Bulk modulus and cohesive energy across crystals of three elements

Calculations with PBEsol in the unnamed plane-wave code supplied the bulk modulus and cohesive energy shown for the 10 crystals of three elements in this table.

```
crystal                    bulk modulus (GPa)  cohesive energy (eV/atom)
GeSb2Te4 (R-3m)                            55                        3.1
CsCdF3 (cubic perovskite)                  62                        3.7
CdSiAs2 (I-42d)                            67                        3.3
LiGeN (P6_3mc)                             72                        4.1
ZnSnP2 (I-42d)                             73                        3.4
ZrSiS (P4/nmm)                            141                        6.4
TiOF2 (P4_2/mmc)                          143                        6.2
ScOF (P4/nmm)                             159                        6.8
ZrSiO (P4/nmm)                            186                        6.9
BaTaO3 (Pm-3m)                            196                        7.2
```

Sorting the table by cohesive energy shows the bulk modulus changing in the same direction in most cases, if not in all. Among the crystals that break the pattern are CsCdF3 and CdSiAs2, where a higher cohesive energy for CsCdF3 (3.7 eV/atom against 3.3 eV/atom) goes with a lower bulk modulus (62 GPa against 67 GPa). No crystal here exceeds BaTaO3 in cohesive energy, and none falls below GeSb2Te4, whose value of 3.1 eV/atom compares with 7.2 eV/atom for BaTaO3. Averaged over the 4 crystals that contain oxygen, the cohesive energy is 6.8 eV/atom, against 4.0 eV/atom for the rest.